Using LDA in VASP, we calculated the mean nearest-neighbour distance, density of states near the Fermi level and surface energy of 9 films with (001) faces, and the results are listed below.

```
crystal       crystal structure    film  mean nearest-neighbour distance (Å)  DOS within 0.2 eV of the Fermi level (states/eV per atom)  surface energy (J/m²)
Ti2Ag(001)               I4/mmm   6.0 Å                               2.8029                                                      2.095                    3.0
MnSi(001)                 P2_13   4.4 Å                               2.3125                                                      0.780                    2.7
Zr2Au(001)               I4/mmm  22.8 Å                               2.9203                                                      0.892                    2.4
AlRu(001)                 P2_13   4.8 Å                               2.4501                                                      1.246                    2.3
HfC(001)              rock salt   4.6 Å                               2.1745                                                      0.132                    2.2
Cu(001)                     fcc   7.1 Å                               2.4634                                                      0.352                    2.0
Al5Co2(001)                C2/m   5.9 Å                               2.3963                                                      0.619                    1.7
Ni2SiGe(001)               P2_1   9.1 Å                               2.2721                                                      0.300                    1.0
SeS(001)                 P4/mmm   8.2 Å                               2.6296                                                      0.546                    0.3
```

Of all entries, Ti2Ag(001) has the highest density of states near the Fermi level at 2.095 states/eV per atom, and HfC(001) has the lowest density of states near the Fermi level at 0.132 states/eV per atom. Crystals with a higher surface energy tend to have a higher density of states near the Fermi level as well, though there are exceptions. Counterexample: HfC(001), surface energy 2.2 J/m², density of states near the Fermi level 0.132 states/eV per atom, against SeS(001), surface energy 0.3 J/m², density of states near the Fermi level 0.546 states/eV per atom. The surface energy is higher for HfC(001), the density of states near the Fermi level lower.